Calculated linear thermal expansion coefficient at 300 K and Grüneisen parameter of crystals that contain tellurium

The table below gives the linear thermal expansion coefficient at 300 K and Grüneisen parameter of 14 crystals that contain tellurium, calculated with PBEsol in VASP 6.6.1.

```
crystal	linear thermal expansion at 300 K (×10⁻⁶/K)	Grüneisen parameter at 300 K
Na3LiTe2 (Pn-3m)	30.5	1.48
K4TeSe (P4/mmm)	28.2	1.32
KCuTe (P6_3/mmc)	22.6	1.34
Y2Tl2TeS3 (Cm)	19.3	1.73
CoTe (NiAs type)	13.1	2.19
FeTe2 (Pa-3)	9.3	1.61
Zn2TeS (P3m1)	8.1	0.87
HgZnTe2 (R3m)	7.6	0.79
BeTe (wurtzite)	7.3	0.86
ReTeS (F-43m)	6.3	0.87
Zn2HgTeS2 (P3m1)	6.2	0.69
Cd4Te3S (P-43m)	5.0	0.54
MgCd2Te3 (P3m1)	4.4	0.44
Cd4TeS3 (Cm)	3.2	0.36
```

The largest linear thermal expansion coefficient at 300 K belongs to Na3LiTe2 (30.5 ×10⁻⁶/K), and the smallest linear thermal expansion coefficient at 300 K to Cd4TeS3 (3.2 ×10⁻⁶/K). Crystals with a larger linear thermal expansion coefficient at 300 K tend, on the whole, to have a larger Grüneisen parameter as well. This does not hold for Na3LiTe2 and CoTe. The linear thermal expansion coefficient at 300 K of Na3LiTe2 is larger, at 30.5 ×10⁻⁶/K against 13.1 ×10⁻⁶/K, but its Grüneisen parameter is smaller, at 1.48 against 2.19. Of the crystals in the table, 3 contain cadmium. Their mean linear thermal expansion coefficient at 300 K is 4.2 ×10⁻⁶/K, while that of the others is 14.4 ×10⁻⁶/K.